Computed minimum direct gap and ionisation energy for films with (10-10) faces

Here are 7 films with (10-10) faces, each with its minimum direct gap and ionisation energy as calculated using PW91 in SIESTA. Each structure had first been relaxed with PBE, a separate method from that used for the calculations themselves.

```
crystal            crystal structure             film  minimum direct gap (eV)  ionisation energy (eV)
Si(10-10)                        R-3  6.1 Å, H-capped                      1.6                    5.11
Hf3As2S3(10-10)                P-62m            6.2 Å                      0.3                    3.40
Li3Al2GaO6(10-10)               P31m            4.6 Å                      2.2                    6.08
CdTe(10-10)                 wurtzite            4.0 Å                      1.9                    5.33
Sc2GaN3(10-10)                 P-3m1           10.9 Å                      1.3                    4.08
TiTl2As2S6(10-10)                P-3           17.2 Å                      1.1                    5.37
AlGa5N6(10-10)                  P31m           14.4 Å                      2.0                    5.86
```

For minimum direct gap, Li3Al2GaO6(10-10) sits at the upper end of the table with 2.2 eV and Hf3As2S3(10-10) at the lower end with 0.3 eV. Where the minimum direct gap is larger, the ionisation energy is usually higher as well.

The trend is not without exceptions. The minimum direct gap of Si(10-10) is larger than that of TiTl2As2S6(10-10), 1.6 eV compared with 1.1 eV, but the ionisation energy of Si(10-10) is lower: 5.11 eV against 5.37 eV. The 3 crystals that contain gallium have a mean minimum direct gap of 1.8 eV, against 1.2 eV for the rest.